### Table of minimum optical phonon frequency and maximum zone-centre phonon frequency without LO shift for crystals of space group P2_1/m

For 14 crystals of space group P2_1/m, we calculated the minimum optical phonon frequency and maximum zone-centre phonon frequency without LO shift with PET-OMat-S in UPET 0.3.1, and the results are listed in the table.

```json
[
  {"crystal": "InPt2Sb", "min. optical phonon at Γ (cm⁻¹)": 41, "max. phonon at Γ, no LO shift (cm⁻¹)": 163.6},
  {"crystal": "MoSiGe", "min. optical phonon at Γ (cm⁻¹)": 110, "max. phonon at Γ, no LO shift (cm⁻¹)": 406.9},
  {"crystal": "HfSnS4", "min. optical phonon at Γ (cm⁻¹)": 35, "max. phonon at Γ, no LO shift (cm⁻¹)": 326.3},
  {"crystal": "HfTiS4", "min. optical phonon at Γ (cm⁻¹)": 57, "max. phonon at Γ, no LO shift (cm⁻¹)": 346.9},
  {"crystal": "NbV", "min. optical phonon at Γ (cm⁻¹)": 100, "max. phonon at Γ, no LO shift (cm⁻¹)": 227.4},
  {"crystal": "ZrTaSi2", "min. optical phonon at Γ (cm⁻¹)": 112, "max. phonon at Γ, no LO shift (cm⁻¹)": 413.1},
  {"crystal": "InAu2Sb", "min. optical phonon at Γ (cm⁻¹)": 30, "max. phonon at Γ, no LO shift (cm⁻¹)": 134.1},
  {"crystal": "ZrHfS4", "min. optical phonon at Γ (cm⁻¹)": 57, "max. phonon at Γ, no LO shift (cm⁻¹)": 341.9},
  {"crystal": "TiMo2", "min. optical phonon at Γ (cm⁻¹)": 126, "max. phonon at Γ, no LO shift (cm⁻¹)": 235.6},
  {"crystal": "SiGe2P4", "min. optical phonon at Γ (cm⁻¹)": -119, "max. phonon at Γ, no LO shift (cm⁻¹)": 471.3},
  {"crystal": "YGa2N3", "min. optical phonon at Γ (cm⁻¹)": -95, "max. phonon at Γ, no LO shift (cm⁻¹)": 712.9},
  {"crystal": "Ti2CoNiSi2", "min. optical phonon at Γ (cm⁻¹)": 130, "max. phonon at Γ, no LO shift (cm⁻¹)": 427.7},
  {"crystal": "Ti2BC", "min. optical phonon at Γ (cm⁻¹)": 214, "max. phonon at Γ, no LO shift (cm⁻¹)": 744.5},
  {"crystal": "HfTaNbN3", "min. optical phonon at Γ (cm⁻¹)": 87, "max. phonon at Γ, no LO shift (cm⁻¹)": 618.0}
]
```

The highest minimum optical phonon frequency in the table belongs to Ti2BC, at 214 cm⁻¹, and the lowest to SiGe2P4, at -119 cm⁻¹. For this set of crystals, minimum optical phonon frequency and maximum zone-centre phonon frequency without LO shift appear to be unrelated. Averaged over the 4 crystals that contain titanium, the minimum optical phonon frequency is 132 cm⁻¹, compared with 36 cm⁻¹ for the remaining ones. Read the negative entries in this phonon table as imaginary frequencies. Where one appears, the structure as given is not stable.